Screening crystals of space group Pmm2 by formation energy, density and volume per atom

Here we give the formation energy, density and volume per atom for 10 crystals of space group Pmm2. These are calculated values, obtained with PBE in CP2K.

```
crystal      formation energy (eV/atom)  density (g/cm³)  volume per atom (Å³)
ZrTa3Nb2Sn2                      -0.036             11.2                19.550
TaMoSnC                           0.863              9.1                18.560
Hf3TiO8                          -3.392              9.0                10.957
ZrNbPb2O6                        -2.205              7.9                14.508
TaGeSnC                           0.589              7.9                20.281
BaSrHf2O6                        -3.431              7.8                14.412
Hf3TiSe8                         -1.186              5.8                29.071
GaInAsN                           0.011              5.8                19.656
Hf3TiS8                          -1.468              4.6                25.431
BaPbAsBr                         -0.855              4.3                48.337
```

The volume per atom ranges from 10.957 Å³ for Hf3TiO8 to 48.337 Å³ for BaPbAsBr. Crystals with a larger volume per atom tend to have a lower density, though not without exceptions. The trend has exceptions. ZrTa3Nb2Sn2 has a larger volume per atom than BaSrHf2O6 (19.550 Å³ against 14.412 Å³), yet its density, 11.2 g/cm³, is higher than that of BaSrHf2O6, 7.8 g/cm³. Although ZrTa3Nb2Sn2 has the larger volume per atom, it is the denser of the two because its atoms are heavier on average, at 132.2 u against 67.8 u for BaSrHf2O6.